### Calculated values: minimum direct gap and electron affinity of films that contain oxygen

Calculations with PBE, performed in SIESTA, provide the minimum direct gap and electron affinity of the 15 films that contain oxygen shown below. The crystal structures were relaxed beforehand with r2SCAN.

\begin{tabular}{lrrrr}
\hline
crystal & crystal structure & film & minimum direct gap (eV) & electron affinity (eV) \\
\hline
ZrTiO4(001) & P2\_1 & 15.4 Å & 2.61 & 1.5 \\
ZrHfO4(001) & P-42\_1m & 12.9 Å & 3.55 & 1.8 \\
BaZrO3(100) & I4/mcm & 9.0 Å & 3.68 & 2.0 \\
NaBrO3(001) & P2\_13 & 6.7 Å & 4.47 & 2.0 \\
Ba2YNbO6(110) & Fm-3m & 9.0 Å & 2.38 & 2.6 \\
ScAlO3(11-20) & R3c & 5.1 Å & 3.57 & 2.7 \\
Ca2PbO4(010) & Pbam & 4.9 Å & 1.90 & 2.8 \\
AlGaO3(010) & Cc & 8.4 Å & 3.18 & 3.9 \\
HfTiO4(100) & Pmma & 7.8 Å & 2.81 & 4.2 \\
MgZn3Cd2O6(10-10) & P31m & 15.3 Å & 1.09 & 4.5 \\
LaTaSiGeO8(100) & I-4m2 & 3.5 Å & 1.81 & 4.7 \\
HfSnO4(010) & P2\_1/c & 7.2 Å & 2.36 & 5.2 \\
HfSiO4(010) & Cmmm & 16.4 Å & 1.41 & 5.5 \\
ZrGeO4(100) & Cmmm & 6.5 Å & 1.65 & 6.1 \\
GeO2(110) & rutile & 12.5 Å & 1.55 & 6.2 \\
\hline
\end{tabular}

A larger minimum direct gap tends to go with a smaller electron affinity, although the relation is not strict. Against this tendency, the electron affinity of ScAlO3(11-20) is larger than that of ZrTiO4(001), 2.7 eV as opposed to 1.5 eV, even though ScAlO3(11-20) has the larger minimum direct gap of the two (3.57 eV as opposed to 2.61 eV).

The comparison of AlGaO3(010) with Ba2YNbO6(110) also runs against the tendency. With a minimum direct gap of 3.18 eV, compared with 2.38 eV for Ba2YNbO6(110), AlGaO3(010) has the larger minimum direct gap of the two, but its electron affinity is larger: 3.9 eV against 2.6 eV. With almost equal minimum direct gap values of 2.38 eV and 2.36 eV, Ba2YNbO6(110) and HfSnO4(010) nevertheless show distinctly different electron affinity values, 2.6 eV and 5.2 eV.